The electron affinity, minimum direct gap and ionisation energy of films that contain nitrogen

The 18 films that contain nitrogen in the table below are compared by their electron affinity, minimum direct gap and ionisation energy. Every entry is a calculated value, obtained with PBE+D3(BJ) as implemented in GPAW. Relaxation of the crystal structures preceded these calculations and was carried out with PBE.

| crystal | crystal structure | film | electron affinity (eV) | minimum direct gap (eV) | ionisation energy (eV) |
|---|---|---|---|---|---|
| AlBN2(11-20) | – | 7 Å, N at the surface | 2.506 | 2.5 | 5.0 |
| AlGaAsN(11-20) | P3m1 | 3.6 Å | 3.287 | 2.2 | 5.5 |
| SiGeN2O(010) | Cc | 5.7 Å | 4.079 | 2.1 | 6.2 |
| Ga2AsN(11-20) | P3m1 | 3.6 Å | 3.082 | 2.1 | 5.2 |
| Al3AsN2(100) | Imm2 | 6.6 Å | 3.402 | 2.0 | 5.2 |
| Al5B5P2N8(11-20) | – | 7 Å, P at the surface | 3.612 | 1.9 | 5.3 |
| Li4IN(11-20) | R-3m | 5.8 Å | 1.511 | 1.7 | 3.3 |
| Ge2N2O(010) | Cmc2_1 | 8.8 Å | 4.709 | 1.7 | 6.4 |
| Al5B5As2N8(11-20) | – | 7 Å, As at the surface | 3.798 | 1.6 | 5.2 |
| GaN(110) | zinc blende | 9.6 Å | 4.261 | 1.6 | 5.8 |
| GaInAsN(11-20) | R3m | 3.7 Å | 3.659 | 1.6 | 5.1 |
| Al2PN(11-20) | P3m1 | 7.0 Å | 3.791 | 1.5 | 5.3 |
| Al5B5Sb2N8(11-20) | – | 7 Å, Sb at the surface | 3.869 | 1.4 | 4.9 |
| ZnSiN2(11-20) | R-3m | 5.7 Å | 4.286 | 1.1 | 5.4 |
| Ga2PN(11-20) | R3m | 7.1 Å | 4.351 | 1.1 | 5.3 |
| In2PN(11-20) | P3m1 | 7.8 Å | 4.612 | 0.7 | 5.3 |
| B2AsN(010) | C2/m | 5.3 Å | 4.792 | 0.6 | 5.1 |
| InN(110) | zinc blende | 14.3 Å | 4.845 | 0.3 | 5.2 |

A larger electron affinity usually goes along with a smaller minimum direct gap, although the pattern is not strict. The tendency does not hold everywhere. For Ge2N2O(010), the electron affinity is 4.709 eV, above the 3.869 eV of Al5B5Sb2N8(11-20), but the minimum direct gap of Ge2N2O(010), 1.7 eV, is larger than that of Al5B5Sb2N8(11-20), 1.4 eV.

Also at odds with the trend are SiGeN2O(010) and Li4IN(11-20). The electron affinity of SiGeN2O(010), 4.079 eV, is larger than that of Li4IN(11-20), 1.511 eV, whereas the minimum direct gap of SiGeN2O(010), 2.1 eV, is larger than the 1.7 eV found for Li4IN(11-20). The minimum direct gap ranges from 0.3 eV for InN(110) to 2.5 eV for AlBN2(11-20).